Below are calculated shear modulus and mean nearest-neighbour distance for 12 crystals of space group P-4m2. Method: SevenNet-0, program: SevenNet 0.13.0. One caveat: these calculations say nothing about whether every crystal here can be made, and some are known only on paper.

```
crystal         shear modulus (GPa)  mean nearest-neighbour distance (Å)
Zr2Hf2Si3GeO16                89.62                               1.7480
MgCdO2                        30.02                               2.0667
Be2Fe2CoNiSi2                 48.13                               2.3273
V5CrSi2                       56.57                               2.3793
Si7Sn                         38.09                               2.3918
MgCdS2                        18.40                               2.4956
Mg2SeS                        18.57                               2.5105
AlInAs2                       23.15                               2.5456
MgCdSe2                       15.87                               2.6244
TiTaCo3Ru3                    38.04                               2.6282
Hg2SeS                         9.54                               2.6382
MgCdTe2                       10.93                               2.8332
```

The shear modulus runs from 9.54 GPa for Hg2SeS up to 89.62 GPa for Zr2Hf2Si3GeO16. Shear modulus and mean nearest-neighbour distance tend to move in opposite directions here. The crystals with a higher shear modulus mostly show a smaller mean nearest-neighbour distance. This does not hold for TiTaCo3Ru3 and MgCdS2, though: the shear modulus of TiTaCo3Ru3 is higher (38.04 GPa compared with 18.40 GPa), yet its mean nearest-neighbour distance is larger than that of MgCdS2 (2.6282 Å compared with 2.4956 Å). The same thing happens with V5CrSi2 and MgCdO2. With 56.57 GPa, V5CrSi2 has the higher shear modulus (against 30.02 GPa for MgCdO2), but its mean nearest-neighbour distance is larger: 2.3793 Å against 2.0667 Å.